## Crystals that contain lithium, calculated density, volume per atom and band gap

Below are density, volume per atom and band gap for 8 crystals that contain lithium. These are calculated values, obtained with WC in GPAW.

```
crystal            density (g/cm³)  volume per atom (Å³)  band gap (eV)
LiAlSe2 (I-42d)                3.4                 23.12          2.902
LiCl (CsCl type)               2.1                 16.81          4.437
LiIn2Rh (Heusler)              8.4                 16.75          0.000
Li2CuBi (Heusler)              7.1                 16.75          0.000
LiAu (CsCl type)              11.5                 14.70          0.000
LiAl2Pd (Heusler)              5.0                 13.97          0.000
LiNbO3 (R-3)                   4.4                 11.11          4.040
LiF (rock salt)                2.6                  8.33          8.775
```

A higher density tends to go with a smaller band gap. This is a tendency, not a strict rule. Compare LiNbO3 with LiAlSe2. The density is 4.4 g/cm³ for LiNbO3 and 3.4 g/cm³ for LiAlSe2. The band gap is 4.040 eV for LiNbO3 and 2.902 eV for LiAlSe2, so LiNbO3 has the larger band gap despite its higher density.